Calculated change in volume per atom, substitution energy and distance to the site's neighbours of point defects in crystals that contain titanium

Listed below are change in volume per atom, substitution energy and distance to the site's neighbours for 10 point defects in crystals that contain titanium. None of the values is measured, since all come from PET-OMat-S calculations in UPET 0.3.1.

| crystal | crystal structure | defect | change in volume (%) | substitution energy (eV) | mean distance to neighbours (Å) |
|---|---|---|---|---|---|
| TiN | rock salt | Ni-doped, cell of 32 atoms | -0.3 | 4.669 | 2.138 |
| TiMoCN | P3m1 | V-doped, cell of 36 atoms | -0.5 | -0.671 | 2.158 |
| TiMo3C2N2 | P-3m1 | Ge-doped, cell of 32 atoms | 3.7 | 3.373 | 2.371 |
| TiW2CN2 | P-6m2 | Bi-doped, cell of 24 atoms | 4.2 | 7.614 | 2.396 |
| TiPt3Si4 | Pm | Zn-doped, cell of 32 atoms | 0.3 | 0.375 | 2.689 |
| Ti4Si3Ge | Fmmm | Ni-doped, cell of 32 atoms | -2.3 | -0.521 | 2.704 |
| TiSi2 | Fddd | Nb-doped, cell of 36 atoms | 0.4 | 0.000 | 2.707 |
| ZrHfTi2Si8 | Cm | Sb-doped, cell of 24 atoms | 3.2 | 1.554 | 2.708 |
| TiNbCo4 | F-43m | Ta-doped, cell of 24 atoms | -0.1 | -0.207 | 2.798 |
| Ti2Sn | P6_3/mmc | Hf-doped, cell of 36 atoms | 0.7 | -0.007 | 3.072 |

Where the change in volume per atom is larger, the substitution energy is usually higher as well. The trend does not hold for Hf-doped Ti2Sn relative to Ni-doped TiN. The change in volume per atom is larger for Hf-doped Ti2Sn (0.7 %) than for Ni-doped TiN (-0.3 %). The substitution energy of Hf-doped Ti2Sn (-0.007 eV) is nonetheless lower than that of Ni-doped TiN (4.669 eV). Of the crystals listed, Bi-doped TiW2CN2 has the largest change in volume per atom, at 4.2 %. The smallest change in volume per atom belongs to Ni-doped Ti4Si3Ge, at -2.3 %.